**Crystals that contain gallium: estimated Vickers hardness, elastic constant C33 and elastic constant C13**

Using SevenNet-l3i5 in SevenNet, we obtain the estimated Vickers hardness, elastic constant C33 and elastic constant C13 of 16 crystals that contain gallium. The table below lists the results.

| crystal | estimated Vickers hardness (GPa) | C33 (GPa) | C13 (GPa) |
|---|---|---|---|
| Al5GaN6 (R3) | 16.79 | 355.6 | 100.3 |
| GaIn5N6 (R3) | 8.35 | 231.6 | 82.7 |
| GaB2As3 (P3m1) | 6.15 | 186.4 | 59.8 |
| GaAlP2 (P-4m2) | 6.14 | 114.9 | 62.5 |
| Al2Ga4P3N3 (P3m1) | 6.10 | 195.7 | 69.7 |
| AlGa4AsP4 (R3m) | 5.69 | 136.6 | 37.0 |
| Al2GaIn2P5 (R3m) | 5.45 | 138.1 | 33.1 |
| Al2Ga4As3P3 (P3m1) | 5.03 | 134.4 | 35.1 |
| Ga5SbAs3P (R3m) | 4.37 | 104.5 | 36.2 |
| AlGa4InAs6 (P3m1) | 4.16 | 105.8 | 32.5 |
| AlGa2In2As5 (R3m) | 4.05 | 99.4 | 34.2 |
| AlGa3Sb3P (P3m1) | 3.10 | 86.0 | 28.7 |
| Ga2In2SbAs3 (R3m) | 3.00 | 87.1 | 31.5 |
| Ga2In3Sb3As2 (R3m) | 2.31 | 67.6 | 28.4 |
| GaInSb2 (P-4m2) | 2.24 | 46.2 | 24.4 |
| GaIn2Sb3 (P3m1) | 2.07 | 54.1 | 22.8 |

The elastic constant C13 ranges from 22.8 GPa for GaIn2Sb3 to 100.3 GPa for Al5GaN6. In most cases, a crystal with a higher estimated Vickers hardness also has a higher elastic constant C13. An exception is GaB2As3: its estimated Vickers hardness of 6.15 GPa is higher than that of Al2Ga4P3N3 (6.10 GPa), while its elastic constant C13 of 59.8 GPa is lower than that of Al2Ga4P3N3 (69.7 GPa).

Some of these crystals exist only on paper, and calculations of this kind do not show which of them can be made.